### Crystals of space group P2_1/c that contain sulfur: band gaps

This section reports band gaps of 11 crystals of space group P2_1/c that contain sulfur, computed with rev-vdW-DF2 in VASP 6.6.1. Mean atomic masses in the table are derived from the formulae, not from the calculations.

```
crystal,band gap (eV),mean atomic mass (u)
SiS2,2.88,30.7
As2S3,1.56,49.2
AsS,1.31,53.5
SiSn2S4,1.82,56.2
GeSnS3,1.27,57.5
GeSnS2,1.02,63.9
Ge2SeS,0.87,64.1
PdPtS4,0.32,71.6
PdSeS,0.00,72.5
GePbS3,1.68,75.2
Sn2SeS,0.75,87.1
```

Crystals with a higher mean atomic mass tend to have a smaller band gap, though not in every case. A counterexample is GePbS3 against GeSnS2: its mean atomic mass is higher (75.2 u against 63.9 u), but its band gap of 1.68 eV is larger than the 1.02 eV of GeSnS2. At the upper end of the band gap range is SiS2 with 2.88 eV. At the lower end is PdSeS with 0.00 eV. Splitting the table by whether the crystals contain selenium gives mean band gaps of 0.54 eV for those 3 crystals and 1.48 eV for the others.